The following table gives elastic constant C44, formation energy and elastic constant C33 for 14 crystals that contain carbon. The values were obtained with SevenNet-l3i5, as implemented in SevenNet.

\begin{tabular}{lrrrr}
\hline
crystal & structure & C44 (GPa) & formation energy (eV/atom) & C33 (GPa) \\
\hline
CaCN2 & R-3m & 12.45 & -0.96 & 192 \\
TaNb2CN2 & I4mm & 68.28 & -0.83 & 422 \\
Nb5MoC3N3 & P3m1 & 102.06 & -0.62 & 403 \\
Zr2HfCN2 & I4/mmm & 119.66 & -1.52 & 425 \\
TmAg2B2C & I4/mmm & 6.32 & -0.04 & 295 \\
Zr3Hf2CN4 & R-3m & 148.96 & -1.62 & 389 \\
Ta2Mo2CN & I-4m2 & 64.32 & -0.42 & 284 \\
TaWC & R3m & 51.79 & -0.24 & 309 \\
TiSi4C5 & R3m & 27.08 & -0.20 & 354 \\
VTl2CS & P-6m2 & 21.50 & 0.20 & 152 \\
SiGe3C2 & P6\_3/mmc & 8.44 & 0.88 & 227 \\
ZrVC & R3m & 25.51 & -0.48 & 178 \\
Zr4TaC5 & I4/mmm & 134.02 & -0.82 & 508 \\
Cr2CN & P4/mmm & 31.35 & -0.21 & 451 \\
\hline
\end{tabular}

- In general, the elastic constant C44 is higher where the elastic constant C33 is higher.
- TmAg2B2C and ZrVC run against this tendency. The elastic constant C33 is 295 GPa for TmAg2B2C and 178 GPa for ZrVC, but the elastic constant C44 of TmAg2B2C, 6.32 GPa, is lower than that of ZrVC, 25.51 GPa.
- The elastic constant C33 ranges from 152 GPa for VTl2CS to 508 GPa for Zr4TaC5.